## Computed values of distance to the site's neighbours, change in volume per atom and density of states near the Fermi level for point defects in crystals that contain osmium

The table lists the distance to the site's neighbours, change in volume per atom and density of states near the Fermi level of 7 point defects in crystals that contain osmium, calculated with PBEsol in VASP.

| crystal | crystal structure | defect | mean distance to neighbours (Å) | change in volume (%) | DOS within 0.4 eV of the Fermi level (states/eV per atom) |
|---|---|---|---|---|---|
| FeOsSb3As | Pm | 16.7% P | 2.635 | −4.77 | 0.44 |
| Li2NbOsO6 | R-3 | Sb-doped, cell of 40 atoms | 2.009 | −0.25 | 0.40 |
| YOs2 | P6_3/mmc | 25% Hf | 3.106 | −1.85 | 0.92 |
| Ba2CaOsO6 | Fm-3m | Sr-doped, cell of 40 atoms | 2.915 | −0.53 | 0.42 |
| ZrOs | CsCl type | 25% Co | 2.799 | −1.51 | 0.45 |
| ZrOsP | P-62m | 11.1% Ta | 2.947 | −0.62 | 0.44 |
| TaAlOs2 | Heusler | Ga-doped, cell of 32 atoms | 2.685 | 0.07 | 0.07 |

The change in volume per atom tends to fall as the density of states near the Fermi level rises across the table. Contrary to this tendency, the change in volume per atom of ZrOs with 25% Co (−1.51 %) is larger than that of FeOsSb3As with 16.7% P (−4.77 %), even though the density of states near the Fermi level of ZrOs with 25% Co (0.45 states/eV per atom) is higher than that of FeOsSb3As with 16.7% P (0.44 states/eV per atom).